The table lists maximum atomic spin moments for 14 crystals that contain selenium, calculated with optB88-vdW in VASP. Relaxation was done separately, with PBE+D3(BJ), ahead of these calculations. The mean atomic mass follows directly from the formula and is not a calculated value.

```
crystal,structure,max. spin moment of an atom (μB),mean atomic mass (u)
VSe2,CdI2 type,0.00,70
NbReSe2S2,P3m1,0.00,84
ReWSe2S2,P-6m2,0.24,99
VReSeS3,P3m1,0.53,69
VWSe2S2,P-6m2,0.66,76
VMoSe2S2,P3m1,0.72,61
V2Mo2SeS7,P3m1,0.72,50
VW3Se6S2,P3m1,0.83,95
VPSe4,P-6m2,0.90,66
VAsSe4,P-6m2,0.94,74
VSbSe4,P-6m2,0.96,81
VBiSe4,P-6m2,1.00,96
Zr3V2Se8S2,P3m1,1.23,71
YVTe2Se2,P-6m2,1.54,92
```

Along VPSe4 0.90 μB, VAsSe4 0.94 μB, VSbSe4 0.96 μB, VBiSe4 1.00 μB, one element moves down its group and the maximum atomic spin moment rises at each step. Knowing the maximum atomic spin moment of a crystal here says little about its mean atomic mass. The mean maximum atomic spin moment is 0.26 μB among the 3 crystals that contain rhenium and 0.86 μB among the rest.